## Table of mean nearest-neighbour distance, maximum zone-centre phonon frequency without LO shift, minimum optical phonon frequency and formation energy for crystals that contain zirconium

The table below lists the mean nearest-neighbour distance, maximum zone-centre phonon frequency without LO shift, minimum optical phonon frequency and formation energy of 10 crystals that contain zirconium. All values were calculated with rVV10 in the unnamed plane-wave code.

| crystal | structure | mean nearest-neighbour distance (Å) | max. phonon at Γ, no LO shift (cm⁻¹) | min. optical phonon at Γ (cm⁻¹) | formation energy (eV/atom) |
|---|---|---|---|---|---|
| Zr3Te5Se | R3 | 2.84 | 210 | 66 | −0.9171 |
| Zr3WTe8 | P-6m2 | 2.91 | 219 | 10 | −0.5041 |
| Zr2Te3Se | P-3m1 | 2.85 | 219 | 50 | −0.9513 |
| Zr2TiTe6 | C2/m | 2.87 | 224 | 48 | −0.7673 |
| ZrHf2Se4S2 | Cm | 2.63 | 285 | 52 | −1.4256 |
| ZrSnTe2S2 | P-6m2 | 2.83 | 295 | −98 | −0.4577 |
| ZrPtS4 | C2/m | 2.49 | 330 | −110 | −0.9877 |
| ZrWS4 | P2/m | 2.49 | 349 | 78 | −1.0890 |
| ZrNbTe2S2 | P-6m2 | 2.74 | 350 | −50 | −0.8342 |
| ZrTiP2Cl2 | Pm | 2.51 | 366 | 103 | −1.1523 |

Of all the crystals listed, ZrSnTe2S2 has the highest formation energy, at −0.4577 eV/atom. The lowest value belongs to ZrHf2Se4S2, at −1.4256 eV/atom. Crystals with a larger mean nearest-neighbour distance mostly have a higher formation energy as well, though this is a tendency and not a strict rule.

ZrHf2Se4S2 and ZrPtS4 go against this trend. ZrHf2Se4S2 has the larger mean nearest-neighbour distance of the two (2.63 Å against 2.49 Å), yet its formation energy (−1.4256 eV/atom) is lower than that of ZrPtS4 (−0.9877 eV/atom). The mean formation energy is −0.7386 eV/atom for the 6 crystals that contain tellurium and −1.1637 eV/atom for all others. Zr3Te5Se and ZrSnTe2S2 have nearly the same mean nearest-neighbour distance (2.84 Å and 2.83 Å) but clearly different formation energies: −0.9171 eV/atom and −0.4577 eV/atom. When a negative frequency appears in the phonon table, it should not be taken literally. It marks an imaginary frequency, and that in turn means the structure is not stable as it stands.